### Calculated band gaps for crystals of space group I-4m2

For 10 crystals of space group I-4m2, the band gaps were calculated with WC using GPAW 26.7.0. The results are collected in the following table. The underlying structures are those obtained from an earlier relaxation with r2SCAN. Mean atomic masses are also listed. They follow from the formula of each crystal rather than from the calculations. With WC, calculated band gaps tend to be smaller than the measured values. The results say nothing about whether every crystal listed can be produced. Some of them are known only from calculations.

\begin{tabular}{lrr}
\hline
crystal & band gap (eV) & mean atomic mass (u) \\
\hline
Si5Ge & 0.450 & 35.5 \\
Al2GaP3 & 1.509 & 36.1 \\
Hf2SiSnO8 & 3.493 & 52.6 \\
Al2GaAs3 & 1.225 & 58.1 \\
Ga2AgAsSe2 & 0.000 & 80.0 \\
Al2GaSb3 & 0.696 & 81.5 \\
Al2InSb3 & 0.671 & 89.0 \\
GeSb2Te4 & 0.000 & 118.1 \\
Ga2InBi2As & 0.000 & 124.5 \\
Au4BrN & 0.000 & 147.0 \\
\hline
\end{tabular}

In general, the mean atomic mass is lower where the band gap is larger. The trend does not hold for all pairs. The band gap of Al2GaAs3 is larger than that of Si5Ge (1.225 eV against 0.450 eV), but its mean atomic mass is higher (58.1 u against 35.5 u).